Below are the Poisson's ratio, density and linear thermal expansion coefficient at 300 K of 6 crystals that contain tin. They come from PBEsol calculations in VASP 6.6.1.

```
crystal,structure,Poisson's ratio,density (g/cm³),linear thermal expansion at 300 K (×10⁻⁶/K)
LuZnSn,half-Heusler,0.325,8.97,19.6
SiSn2,I4_1/amd,0.269,6.41,16.5
HfSnTe4,I-4,0.309,6.20,11.2
Sc6InSnC2,Fm-3m,0.177,4.82,8.0
Nb6IrSn,Pm-3,0.317,10.39,6.9
MgSnB2O6,R-3,0.259,4.50,6.8
```

The density is highest for Nb6IrSn, at 10.39 g/cm³, and lowest for MgSnB2O6, at 4.50 g/cm³. Crystals with a higher Poisson's ratio tend to have a higher density. LuZnSn and Nb6IrSn go against this trend. The Poisson's ratio of LuZnSn is higher (0.325 against 0.317). Yet its density is lower: 8.97 g/cm³ against 10.39 g/cm³.